Below are the elastic constant C33, bulk modulus, formation energy and Poisson's ratio of 17 crystals that contain vanadium. They come from PBEsol calculations in the unnamed code.

| crystal | structure | C33 (GPa) | bulk modulus (GPa) | formation energy (eV/atom) | Poisson's ratio |
|---|---|---|---|---|---|
| V3Cu2 | I4/mmm | 303.47 | 191 | 0.014 | 0.33 |
| V8Cr | I4/mmm | 321.70 | 205 | -0.019 | 0.42 |
| V4W3 | I4/mmm | 372.70 | 246 | -0.062 | 0.41 |
| Ta2VMo3 | P4/mmm | 411.69 | 244 | -0.145 | 0.36 |
| VRh8 | I4/mmm | 441.51 | 289 | -0.179 | 0.26 |
| V7Ru | I4/mmm | 344.44 | 220 | -0.180 | 0.37 |
| V4Pd5 | I4/mmm | 244.12 | 215 | -0.204 | 0.39 |
| V3Pd2 | I4/mmm | 246.15 | 200 | -0.220 | 0.36 |
| TaNbV2C4 | P4/mmm | 707.31 | 322 | -0.527 | 0.22 |
| V2GaC | R-3m | 319.67 | 183 | -0.530 | 0.27 |
| TaVC2 | P4/mmm | 742.45 | 329 | -0.554 | 0.22 |
| VW3N4 | P-6m2 | 795.30 | 390 | -0.587 | 0.27 |
| TaVMoP3 | P3m1 | 435.69 | 212 | -0.891 | 0.24 |
| Ta2VN3 | P-62m | 695.72 | 327 | -1.297 | 0.26 |
| VCdO3 | P4mm | 59.76 | 76 | -1.746 | 0.39 |
| BiVO4 | P4/nbm | 226.19 | 134 | -1.964 | 0.34 |
| LuYV2O8 | I-4 | 225.80 | 158 | -3.044 | 0.33 |

In most cases, a higher elastic constant C33 goes with a higher bulk modulus. V2GaC and V4Pd5 go against this trend. The elastic constant C33 of V2GaC is higher (319.67 GPa against 244.12 GPa). Yet its bulk modulus is lower: 183 GPa against 215 GPa. The bulk modulus ranges from 76 GPa for VCdO3 to 390 GPa for VW3N4.